This table lists the volume per atom and density of 11 crystals of space group P-6m2, calculated with PET-OMat-S in UPET 0.3.1. Unlike the other columns, the mean atomic mass is obtained from the formula alone.

```
crystal      volume per atom (Å³)  mean atomic mass (u)  density (g/cm³)
Fe7Ni                      10.378                  56.2             8.99
VTl2CS                     20.408                 100.8             8.20
Tl3BrCl2                   35.923                 127.3             5.89
Mn2In2N3Cl3                16.840                  48.8             4.81
LaGaIn                     27.001                 107.8             6.63
ScCrInC                    15.348                  55.9             6.05
La2MgP2Te                  34.435                  81.9             3.95
Ta2InSnS4                  21.468                  90.5             7.00
Ti6AlSiC4                  12.443                  32.5             4.34
In7Ag                      26.342                 114.0             7.18
CoRu5                      13.330                  94.0            11.72
```

- Values of the volume per atom lie between 10.378 Å³, for Fe7Ni, and 35.923 Å³, for Tl3BrCl2.
- In general, a larger volume per atom is accompanied by a higher mean atomic mass, with some exceptions.
- One case that departs from this is La2MgP2Te, whose volume per atom of 34.435 Å³ exceeds the 20.408 Å³ of VTl2CS, while its mean atomic mass of 81.9 u is lower than the 100.8 u of VTl2CS.